## Data set of ionisation energy, band gap and electron affinity for films that contain phosphorus

The ionisation energy, band gap and electron affinity given here for 6 films that contain phosphorus were obtained by calculation, using PBE as implemented in SIESTA 5.4.2. Structural relaxation was done beforehand with r2SCAN, and the values here were calculated on those structures.

| crystal | crystal structure | film | ionisation energy (eV) | band gap (eV) | electron affinity (eV) |
|---|---|---|---|---|---|
| AlInP2(11-20) | R3m | 9.9 Å | 5.30 | 1.105 | 4.198 |
| InP(11-20) | wurtzite | 6.3 Å | 5.42 | 1.350 | 4.067 |
| In3AsP2(100) | Imm2 | 8.4 Å | 5.00 | 1.303 | 3.695 |
| Al2AsP(110) | Pmn2_1 | 10.2 Å | 5.34 | 1.735 | 3.600 |
| BaCd2P2(11-20) | P-3m1 | 6.7 Å | 3.48 | 0.625 | 2.857 |
| Ba2PCl(11-20) | R-3m | 4.6 Å | 2.47 | 1.962 | 0.505 |

There is a tendency, with some exceptions, for the ionisation energy to be higher in crystals where the electron affinity is larger. Not every pair follows the trend. AlInP2(11-20), whose electron affinity is larger than that of InP(11-20) (4.198 eV versus 4.067 eV), has an ionisation energy of 5.30 eV, which is lower than the 5.42 eV found for InP(11-20).